Using MACE with MACE-MPA-0, I calculated the outward shift of the neighbours, maximum shift of a host atom and defect formation energy of 11 point defects in crystals that contain manganese, as listed below.

```
crystal    crystal structure                                                        defect  mean outward shift of neighbours (Å)  max. shift of a host atom (Å)  defect formation energy (eV)
MnZn               CsCl type                                  Mn vacancy, cell of 31 atoms                                  -0.1                           0.14                         0.594
CaMnCoP2               I-4m2                                  Mn vacancy, cell of 24 atoms                                   0.0                           0.10                         1.221
Mn2RuSi                F-43m                                  Si vacancy, cell of 31 atoms                                   0.0                           0.07                         3.150
MnZnNi6               P4/mmm                    Ni vacancy (site 1 of 2), cell of 31 atoms                                   0.0                           0.07                         1.469
MnBe2Co              Heusler                           Mn-on-Be antisite, cell of 32 atoms                                   0.0                           0.07                         0.635
MnAlFe2              Heusler                           Mn-on-Al antisite, cell of 32 atoms                                  -0.1                           0.05                         0.912
Mn2Ni3Pt3               P4mm   Ni-on-Mn antisite (next to 8 Ni and 4 Pt), cell of 32 atoms                                   0.0                           0.03                         0.916
MnPt8                 I4/mmm  Mn-on-Pt antisite (next to 2 Mn and 10 Pt), cell of 27 atoms                                   0.0                           0.12                         0.543
TiMn2B6                 R-3m                                  Mn vacancy, cell of 35 atoms                                   0.0                           0.11                         1.963
MnNi3             Cu3Au type                           Ni-on-Mn antisite, cell of 32 atoms                                   0.0                           0.03                         0.228
MnGa4                  Im-3m                                  Ga vacancy, cell of 29 atoms                                   0.1                           0.11                         1.181
```

Plotting the maximum shift of a host atom against the defect formation energy for these crystals gave no clear pattern. I split the table into the 3 crystals that contain nickel and the remainder. The mean maximum shift of a host atom was 0.04 Å for the first group and 0.10 Å for the second.